GPAW 26.7.0 calculations with r2SCAN gave the change in volume per atom and distance to the site's neighbours of the 14 point defects in crystals that contain niobium set out in the table.

| crystal | crystal structure | defect | change in volume (%) | mean distance to neighbours (Å) |
|---|---|---|---|---|
| Ta2NbIr | Heusler | 25% Pd | 0.54 | 2.815 |
| TaNbP4 | Cm | Sn-doped, cell of 36 atoms | 1.57 | 2.916 |
| NbC | rock salt | 25% Si | 12.80 | 2.330 |
| TaNb3C4 | C2/m | 25% H | −2.11 | 2.257 |
| Nb3As | Pm-3n | 25% Ge | 0.32 | 2.866 |
| TaNbP2 | Cm | As-doped, cell of 24 atoms | 0.83 | 2.585 |
| Ti2NbN3 | Pmmm | 16.7% C | 0.98 | 2.137 |
| Nb3Ga | Pm-3n | 12.5% Al | 0.00 | 2.888 |
| Nb3Al | Pm-3n | 25% Mg | 1.41 | 2.968 |
| HfTaNb2C4 | Cmmm | 25% O | 0.24 | 2.360 |
| TaNbSe8 | P422 | 12.5% S | −2.16 | 2.516 |
| NbRh3 | Cu3Au type | 16.7% Pd | 0.81 | 2.751 |
| Nb2AlMo2C3 | P6_3/mmc | 25% W | −0.01 | 2.084 |
| Ti3Nb3Al2C4 | P3m1 | 16.7% Sc | 1.82 | 2.199 |

Change in volume per atom runs from −2.16 % for TaNbSe8 with 12.5% S up to 12.80 % for NbC with 25% Si. Distance to the site's neighbours and change in volume per atom do not appear to be connected in any clear way across these crystals. Although the distance to the site's neighbours of NbC with 25% Si (2.330 Å) is close to that of HfTaNb2C4 with 25% O (2.360 Å), the change in volume per atom is quite different, 12.80 % for NbC with 25% Si and 0.24 % for HfTaNb2C4 with 25% O.